# Crystals of two elements: density, density of states near the Fermi level and mean nearest-neighbour distance

Below are density, density of states near the Fermi level and mean nearest-neighbour distance for 6 crystals of two elements. They come from calculations with PBE, carried out in GPAW. The mean atomic mass is not a calculated result. It follows directly from the formula.

| crystal | density (g/cm³) | DOS within 0.2 eV of the Fermi level (states/eV per atom) | mean atomic mass (u) | mean nearest-neighbour distance (Å) |
|---|---|---|---|---|
| LiMg3 (Fm-3m) | 1.54 | 0.3 | 20.0 | 3.038 |
| Ti4H5 (P-42m) | 3.99 | 0.6 | 21.8 | 1.882 |
| CdAg (CsCl type) | 9.46 | 0.3 | 110.1 | 2.928 |
| TiIr (CsCl type) | 13.14 | 1.7 | 120.0 | 2.701 |
| Ta3Ga2 (P4/mbm) | 13.43 | 0.3 | 136.5 | 2.586 |
| MgTa3 (Pm-3n) | 12.74 | 1.4 | 141.8 | 2.722 |

On the whole, the density rises with the mean atomic mass: where the mean atomic mass is higher, the density is mostly higher too. MgTa3 and TiIr go against this tendency. MgTa3 has the higher mean atomic mass (141.8 u against 120.0 u), yet its density is lower (12.74 g/cm³ against 13.14 g/cm³). One might expect MgTa3 to be denser than TiIr, given its heavier atoms. It is less dense because its atoms take up more room: 18.49 Å³ per atom versus 15.17 Å³. With density being mean atomic mass over volume per atom, that is the full explanation.